### Crystals that contain aluminium: elastic constant C13 and density of states near the Fermi level

For 12 crystals that contain aluminium, the elastic constant C13 and density of states near the Fermi level were calculated with HSE06. The calculations were done in the unnamed code. The table shows the results.

\begin{tabular}{lrrr}
\hline
crystal & structure & C13 (GPa) & DOS within 0.2 eV of the Fermi level (states/eV per atom) \\
\hline
AlRu3Mo2 & P4/mmm & 240.06 & 0.696 \\
Al4Ni3Ru & P4/mmm & 144.73 & 0.257 \\
Al3Rh2Ru & P4/mmm & 128.23 & 0.175 \\
Al4GaCo5 & P4/mmm & 121.40 & 0.227 \\
Zr3Al3Cu2Pd & P-62m & 104.16 & 0.376 \\
Hf2AlN & R-3m & 103.60 & 0.292 \\
TiAlAg2 & P4/mmm & 95.36 & 0.386 \\
TiAl5Ir & P4/mmm & 78.11 & 0.302 \\
TiAl5Rh & P4/mmm & 75.24 & 0.283 \\
TiAl5Co & P4/mmm & 63.28 & 0.263 \\
ScHfAl & P4/nmm & 48.33 & 0.678 \\
AlHg2 & I4/mmm & 40.05 & 0.349 \\
\hline
\end{tabular}

AlRu3Mo2 has an elastic constant C13 of 240.06 GPa. This is the highest elastic constant C13 in the table. AlHg2 has the lowest elastic constant C13, at 40.05 GPa. I could not find a clear trend between the elastic constant C13 and the density of states near the Fermi level in this table. The crystals TiAl5Co 63.28 GPa, TiAl5Rh 75.24 GPa, TiAl5Ir 78.11 GPa differ in only one element. This element moves down the group, and the elastic constant C13 increases each time.